The following table gives calculated values of the minimum direct gap and volume per atom for 15 crystals of three elements. All calculations were carried out with LDA in Quantum ESPRESSO.

```
crystal                     minimum direct gap (eV)  volume per atom (Å³)
Sr2CaF6 (P-3m1)                               7.029                 14.29
RbCaCl3 (cubic perovskite)                    5.078                 28.36
Si2GeO6 (C222)                                4.706                 14.19
ScBO3 (R-3c)                                  4.290                  9.65
KYO2 (R-3m)                                   4.109                 15.12
TaInO4 (P2/c)                                 3.936                 11.73
YCuO2 (P6_3/mmc)                              2.775                 14.63
CaSnO3 (R3m)                                  2.740                 12.89
KYS2 (R-3m)                                   2.715                 24.02
MgZnS2 (P-4m2)                                2.579                 20.14
Ca2RuH6 (Fm-3m)                               2.385                  9.68
YTlSe2 (R-3m)                                 1.631                 26.76
WTeSe (P-6m2)                                 0.749                 21.66
Cd2SeS (Pmn2_1)                               0.587                 25.54
MnCo2O4 (spinel)                              0.472                  9.08
```

Across these crystals, the minimum direct gap did not follow the volume per atom in any recognisable way. The mean minimum direct gap was 0.989 eV for the 3 crystals that contain selenium and 3.568 eV for the others.